# Results on electron affinity, ionisation energy and band gap for films with (001) faces

The table below lists the electron affinity, ionisation energy and band gap of 11 films with (001) faces, as calculated with PBE in VASP. Prior to these calculations, the crystal structures had been relaxed with PBEsol.

```
crystal          crystal structure                   film  electron affinity (eV)  ionisation energy (eV)  band gap (eV)
Ge3Sn3S4O8(001)                  –  8 Å, S at the surface                    5.70                    6.22           0.51
Ge2SnO6(001)                  C2/c                  5.3 Å                    5.57                    6.86           1.29
TiO2(001)                   P2_1/c                  7.4 Å                    4.77                    7.68           2.91
Al4GeO8(001)                  C2/m                 22.7 Å                    4.52                    6.62           2.10
Cd2P3I(001)                   C2/c                  7.4 Å                    4.47                    4.73           0.26
ZrS2(001)                   P2_1/c                 15.6 Å                    4.46                    5.41           0.95
LuVO4(001)                  I4_1/a                  5.5 Å                    4.42                    7.38           2.96
GeTe(001)                rock salt                 10.7 Å                    4.12                    4.63           0.50
Ge(001)                       Cmcm       19.8 Å, H-capped                    3.93                    4.16           0.24
SiGeN2O(001)                  P2_1                 14.4 Å                    3.69                    6.47           2.79
ZrGeO4(001)                 I4_1/a                  5.3 Å                    3.64                    7.36           3.73
```

The ionisation energy ranges from 4.16 eV for Ge(001) to 7.68 eV for TiO2(001). Crystals with a higher ionisation energy tend to have a larger band gap as well, although the relation is not strict. One departure from the trend concerns Ge2SnO6(001) and SiGeN2O(001). With an ionisation energy of 6.86 eV, Ge2SnO6(001) lies above SiGeN2O(001) at 6.47 eV, but its band gap, 1.29 eV, is smaller than that of SiGeN2O(001), 2.79 eV. Taking separately the 7 crystals that contain oxygen, one obtains a mean ionisation energy of 6.94 eV. The other crystals give a mean of 4.73 eV.